**Calculated mean nearest-neighbour distance, formation energy and density for crystals that contain carbon**

Listed are 17 crystals that contain carbon with their mean nearest-neighbour distance, formation energy and density, as calculated with PET-OMat-S in UPET. Mean atomic masses are taken from the formulas, not from the calculations.

| crystal | structure | mean atomic mass (u) | mean nearest-neighbour distance (Å) | formation energy (eV/atom) | density (g/cm³) |
|---|---|---|---|---|---|
| Ti8Al4CN3 | P-3m1 | 34 | 2.2786 | -1.0837 | 4.203 |
| Ti4In2CN | P-3m1 | 56 | 2.3381 | -0.9090 | 6.221 |
| Nb4VC2N3 | P-6m2 | 49 | 2.2099 | -0.7728 | 7.464 |
| Nb2CN | Imm2 | 53 | 2.2492 | -0.7082 | 7.692 |
| Ta2NbC3 | Cmcm | 82 | 2.2308 | -0.6039 | 12.026 |
| Nb3C2 | P6_3/mmc | 61 | 2.1827 | -0.3641 | 7.358 |
| Cr4AlGaC2 | P-6m2 | 41 | 2.1365 | -0.1933 | 6.123 |
| TaWSiC | R3m | 101 | 2.2787 | -0.1286 | 12.326 |
| ZrSi4C5 | P3m1 | 26 | 1.9288 | -0.1005 | 3.760 |
| HfWC2 | P3m1 | 97 | 2.1009 | -0.0207 | 11.375 |
| Si4GeC3 | Pm | 28 | 1.9594 | 0.0854 | 3.651 |
| Si6Ge5C | P1 | 45 | 2.2030 | 0.1233 | 3.855 |
| Hf2Si2Ge3C | Fmm2 | 80 | 2.2097 | 0.1786 | 7.065 |
| CN | Pnnm | 13 | 1.4320 | 0.2951 | 3.440 |
| VSiSnC | Pmm2 | 52 | 2.1162 | 0.6106 | 5.279 |
| NbSbC2 | P6_3mc | 60 | 2.1182 | 0.6821 | 4.970 |
| Pd2BC2 | I4/mmm | 50 | 1.7409 | 0.7388 | 7.265 |

Crystals with a higher formation energy mostly have a smaller mean nearest-neighbour distance. The trend does not hold for TaWSiC and Nb4VC2N3. With -0.1286 eV/atom against -0.7728 eV/atom, the formation energy of TaWSiC is higher, while its mean nearest-neighbour distance, 2.2787 Å against 2.2099 Å, is larger.

Likewise, Hf2Si2Ge3C combines a higher formation energy than ZrSi4C5 (0.1786 eV/atom versus -0.1005 eV/atom) with a larger mean nearest-neighbour distance (2.2097 Å versus 1.9288 Å). Averaged over the 5 crystals that contain nitrogen, the formation energy is -0.6357 eV/atom. For the rest it is 0.0840 eV/atom.